The table lists the minimum direct gap, mean nearest-neighbour distance and density of 12 crystals of space group P3m1. All values were calculated with r2SCAN in VASP.

```
crystal     minimum direct gap (eV)  mean nearest-neighbour distance (Å)  density (g/cm³)
LuAlO3                        3.956                                1.919             7.10
ZnBeTe2                       2.341                                2.507             5.34
Mg4TeS3                       1.893                                2.484             2.66
ScCuNF                        1.675                                1.952             3.99
Mg2Zn3HgS6                    1.478                                2.378             4.09
AlBSbP                        1.395                                2.163             4.05
Sc5In3N8                      1.249                                2.158             5.06
LiYTeO                        0.990                                2.180             4.66
ScCuTe2                       0.945                                2.654             5.80
HgPbSe2                       0.807                                2.746             6.84
Zn2CdO3                       0.455                                1.997             6.08
Sc4InBAs6                     0.233                                2.518             4.23
```

The density does not predict the minimum direct gap here. No clear tendency is visible. Crystals that contain oxygen: 3 entries, mean density 5.95 g/cm³. All others: mean density 4.67 g/cm³.